Elastic constant C13, bulk modulus and elastic constant C44 of crystals that contain indium

This table holds calculated elastic constant C13, bulk modulus and elastic constant C44 for 14 crystals that contain indium. The method was PET-MAD-S 1.6, and the program UPET. The column for mean atomic mass is obtained from the formula of each crystal and not from the calculations.

```json
[
  {"crystal": "GaInBi2", "structure": "P3m1", "C13 (GPa)": 19.47, "bulk modulus (GPa)": 37.21, "C44 (GPa)": 14.3, "mean atomic mass (u)": 150.63},
  {"crystal": "AlInSbAs", "structure": "R3m", "C13 (GPa)": 28.89, "bulk modulus (GPa)": 52.24, "C44 (GPa)": 21.2, "mean atomic mass (u)": 84.62},
  {"crystal": "In7Sb2As4P", "structure": "R3m", "C13 (GPa)": 30.93, "bulk modulus (GPa)": 52.37, "C44 (GPa)": 21.3, "mean atomic mass (u)": 98.42},
  {"crystal": "GaIn5SbP5", "structure": "P3m1", "C13 (GPa)": 34.68, "bulk modulus (GPa)": 61.58, "C44 (GPa)": 24.2, "mean atomic mass (u)": 76.70},
  {"crystal": "AlIn4Sb3N2", "structure": "R3m", "C13 (GPa)": 42.69, "bulk modulus (GPa)": 59.11, "C44 (GPa)": 22.6, "mean atomic mass (u)": 87.96},
  {"crystal": "GaIn2As3", "structure": "I-4m2", "C13 (GPa)": 44.46, "bulk modulus (GPa)": 57.40, "C44 (GPa)": 40.3, "mean atomic mass (u)": 87.35},
  {"crystal": "AlInSe3", "structure": "R32", "C13 (GPa)": 46.38, "bulk modulus (GPa)": 73.57, "C44 (GPa)": 22.5, "mean atomic mass (u)": 75.74},
  {"crystal": "GaInS3", "structure": "P6_3/mmc", "C13 (GPa)": 47.71, "bulk modulus (GPa)": 80.40, "C44 (GPa)": 39.8, "mean atomic mass (u)": 56.14},
  {"crystal": "In2AsP", "structure": "I-42d", "C13 (GPa)": 48.89, "bulk modulus (GPa)": 60.29, "C44 (GPa)": 36.6, "mean atomic mass (u)": 83.88},
  {"crystal": "Sc2InN3", "structure": "P-3m1", "C13 (GPa)": 88.46, "bulk modulus (GPa)": 193.51, "C44 (GPa)": 106.9, "mean atomic mass (u)": 41.13},
  {"crystal": "InN", "structure": "wurtzite", "C13 (GPa)": 91.57, "bulk modulus (GPa)": 139.30, "C44 (GPa)": 48.5, "mean atomic mass (u)": 64.41},
  {"crystal": "Al2In5N7", "structure": "R-3m", "C13 (GPa)": 92.44, "bulk modulus (GPa)": 204.12, "C44 (GPa)": 108.4, "mean atomic mass (u)": 51.87},
  {"crystal": "AlGaIn4N6", "structure": "P3m1", "C13 (GPa)": 95.77, "bulk modulus (GPa)": 154.42, "C44 (GPa)": 57.2, "mean atomic mass (u)": 53.34},
  {"crystal": "AlIn2B5N8", "structure": "P3m1", "C13 (GPa)": 127.52, "bulk modulus (GPa)": 239.95, "C44 (GPa)": 80.0, "mean atomic mass (u)": 26.42}
]
```

A higher mean atomic mass mostly goes together with a lower bulk modulus in this table. Against the tendency, AlIn4Sb3N2 shows a higher mean atomic mass than AlInSbAs (87.96 u against 84.62 u) together with a higher bulk modulus (59.11 GPa against 52.24 GPa). Of the crystals listed, 6 contain nitrogen. Their mean bulk modulus is 165.07 GPa, while that of the others is 59.38 GPa.